Crystals that contain nickel: bulk modulus and volume per atom

Below are 12 crystals that contain nickel with their bulk modulus and volume per atom, calculated with r2SCAN using the unnamed plane-wave code.

```
crystal             bulk modulus (GPa)  volume per atom (Å³)
CaCoNiGe2 (I-4m2)                95.90                 16.32
Ni4W (I4/m)                     262.07                 11.35
NiGe (NiAs type)                154.40                 13.76
Ti2NiPtGe2 (P-4m2)              162.03                 16.19
MnNi2Sb (Heusler)               148.53                 13.70
Al2NiS4 (C2/m)                   87.09                 16.62
TiZnNi2 (Heusler)               177.94                 12.27
NiSe (P4_2/mmc)                  93.69                 18.52
Al2NiCu (P4/mmm)                156.11                 12.27
NiB (Cmcm)                      277.22                  7.90
NiSi2 (I4/mmm)                  145.55                 12.52
Al2NiPt5 (I4/mmm)               236.96                 14.21
```

Crystals with a higher bulk modulus tend to have a smaller volume per atom. Compare Ti2NiPtGe2 and NiSi2. The bulk modulus is 162.03 GPa for Ti2NiPtGe2 and 145.55 GPa for NiSi2, so Ti2NiPtGe2 has the higher bulk modulus. Still, its volume per atom of 16.19 Å³ is larger than the 12.52 Å³ of NiSi2. By volume per atom, NiSe comes out on top with 18.52 Å³ and NiB at the bottom with 7.90 Å³.